Table of formation energy and density for crystals of three elements

The table below lists the formation energy and density of 10 crystals of three elements, as I calculated them with PBE in VASP.

```
crystal   structure  formation energy (eV/atom)  density (g/cm³)
NiPtGe         Amm2                      -0.329           12.778
IrTeSe           Cm                      -0.286            9.918
SrHgBi     P6_3/mmc                      -0.528            8.279
CoIr2Si6      P-3m1                      -0.475            7.676
SiGe7Pb4       P3m1                       0.258            6.386
Li2Ag3F6       C2/m                      -1.689            5.285
ZrTi2O6        Immm                      -2.950            5.206
V3CrO8         C2/m                      -2.271            4.635
Be3CdO4        Amm2                      -2.070            4.343
CsCaBr3    P6_3/mmc                      -2.062            3.424
```

As a rule, the formation energy and the density rise together in this table, though not in every case. I note CsCaBr3 and ZrTi2O6 as one departure from the rule. The formation energy of CsCaBr3 (-2.062 eV/atom) is higher than that of ZrTi2O6 (-2.950 eV/atom), and still its density, 3.424 g/cm³, is lower than 5.206 g/cm³. Compared with NiPtGe, SiGe7Pb4 is also out of line. Its formation energy is higher (0.258 eV/atom against -0.329 eV/atom), whereas its density is lower (6.386 g/cm³ against 12.778 g/cm³). Averaged over the 3 crystals that contain oxygen, the formation energy is -2.430 eV/atom. For the rest it is -0.730 eV/atom. The formation energy of SiGe7Pb4, 0.258 eV/atom, is the highest in the table, and that of ZrTi2O6, -2.950 eV/atom, is the lowest.

Because PBE usually overestimates volumes slightly, the densities given here are likely slightly below measured values.